## Calculated band gap, surface energy and work function for films that contain tellurium

The 14 films that contain tellurium in this table are compared by band gap, surface energy and work function. The calculations used PBEsol and were run in VASP 6.6.1.

```
crystal         crystal structure    film  band gap (eV)  surface energy (J/m²)  work function (eV)
InPbTe2(110)               P4/mmm  12.6 Å            0.0                  0.209                 4.4
PdTe2(001)                   Pa-3  13.1 Å            0.0                  0.395                 4.6
Sb4Te5Se(010)                  Cm   6.3 Å            0.0                  0.422                 4.4
GaIn2Te3(100)                C2/m   6.4 Å            0.0                  0.434                 4.7
Ga2TeSe(11-20)               R-3m   5.9 Å            0.0                  0.494                 4.7
Pb3Te2Se(001)                Immm   6.7 Å            0.0                  0.499                 4.6
VNiTe4(010)                P2_1/m   5.4 Å            0.0                  0.550                 4.6
CoTe(10-10)             NiAs type  10.0 Å            0.0                  0.720                 4.6
MnCrTe2(11-20)              P-3m1   6.1 Å            0.0                  0.725                 4.3
ReTe2(110)                   Pa-3   4.6 Å            0.0                  0.806                 4.4
RhTe2(10-10)            CdI2 type  13.5 Å            0.0                  0.840                 4.7
ZrTe(11-20)             NiAs type   7.4 Å            0.0                  1.036                 3.8
PtTe(11-20)                  R-3m   6.0 Å            0.0                  1.123                 4.6
Rh3Te4(001)                  C2/m  17.8 Å            0.0                  1.173                 4.8
```

Here the surface energy and the work function do not vary together in any recognizable way. No crystal in the table exceeds the surface energy of Rh3Te4(001), which is 1.173 J/m², and none falls below that of InPbTe2(110), which is 0.209 J/m². The 3 crystals that contain selenium have a mean surface energy of 0.472 J/m². For the others the mean is 0.728 J/m².